For 13 crystals of space group F-43m we computed the mean nearest-neighbour distance, effective hole mass and density with r2SCAN in the unnamed plane-wave code, and the results are collected in the table. Unlike the other columns, the mean atomic mass needs no calculation. It follows from the formula.

```
crystal     mean nearest-neighbour distance (Å)  hole mass (mₑ)  mean atomic mass (u)  density (g/cm³)
LiScCo4Se8                               2.4196             2.2                  65.7             5.59
LaHfAlPbO6                               2.0932             0.9                  64.8             8.71
BaLiLuTeO6                               2.0940             1.1                  54.3             7.41
Mg4SiGeO8                                1.8119             2.2                  23.3             3.99
Al2AsP                                   2.3989             0.3                  40.0             3.06
TiMnIrGe                                 2.5847             0.3                  91.9            11.48
TiNi4SiO8                                1.8244             1.5                  31.3             5.31
Cu8SeO3                                  1.8877             0.5                  52.9             5.80
LaZrAlPbO6                               2.0951             0.9                  56.0             7.47
BaHfTiSnO6                               2.1601             0.9                  57.8             7.23
BaLiScTeO6                               2.0893             1.0                  41.3             5.69
CsLiMoS4                                 2.5066             1.2                  52.0             2.14
ZrMnIrSi                                 2.6489             0.4                  91.6            10.63
```

The mean nearest-neighbour distance spans the range from 1.8119 Å for Mg4SiGeO8 to 2.6489 Å for ZrMnIrSi. A higher mean atomic mass is usually found in the crystals with a larger mean nearest-neighbour distance, although not in every case. An example that breaks the trend is CsLiMoS4, which has a larger mean nearest-neighbour distance than LaHfAlPbO6 (2.5066 Å and 2.0932 Å) but a mean atomic mass that is lower (52.0 u and 64.8 u). A further exception is Al2AsP compared with BaLiLuTeO6: Al2AsP has the larger mean nearest-neighbour distance (2.3989 Å against 2.0940 Å), yet its mean atomic mass is lower (40.0 u against 54.3 u).